### Crystals of two elements: calculated Fermi velocity and mean nearest-neighbour distance

For 12 crystals of two elements, the Fermi velocity and mean nearest-neighbour distance were calculated with HSE06 using the unnamed plane-wave code and are given below.

| crystal | mean Fermi velocity (×10⁵ m/s) | mean nearest-neighbour distance (Å) |
|---|---|---|
| Nb3Mo (Fm-3m) | 6.58 | 2.81 |
| NbC (WC type) | 4.34 | 2.26 |
| PdGe (zinc blende) | 10.86 | 2.42 |
| Hf2C (CdI2 type) | 4.29 | 2.27 |
| PdSi2 (fluorite) | 8.96 | 2.49 |
| Hg2C (antifluorite) | 6.02 | 2.59 |
| TiSn (NiAs type) | 4.25 | 2.80 |
| Ag3Pt (I4/mmm) | 11.92 | 2.87 |
| CuPd2 (I4/mmm) | 7.29 | 2.65 |
| WN (WC type) | 8.40 | 2.18 |
| Sn2C (antifluorite) | 9.55 | 2.72 |
| AlCu2 (I4/mmm) | 13.51 | 2.55 |

A plot of the mean nearest-neighbour distance against the Fermi velocity would show no clear trend for this set. In this set, TiSn has the lowest Fermi velocity, 4.25 ×10⁵ m/s, and AlCu2 the highest, 13.51 ×10⁵ m/s. Although the Fermi velocity of Hf2C (4.29 ×10⁵ m/s) is close to that of TiSn (4.25 ×10⁵ m/s), their mean nearest-neighbour distance differs clearly: 2.27 Å against 2.80 Å. Crystals that contain carbon, 4 in this table, reach a mean Fermi velocity of 6.05 ×10⁵ m/s. The remaining crystals have a mean of 8.97 ×10⁵ m/s.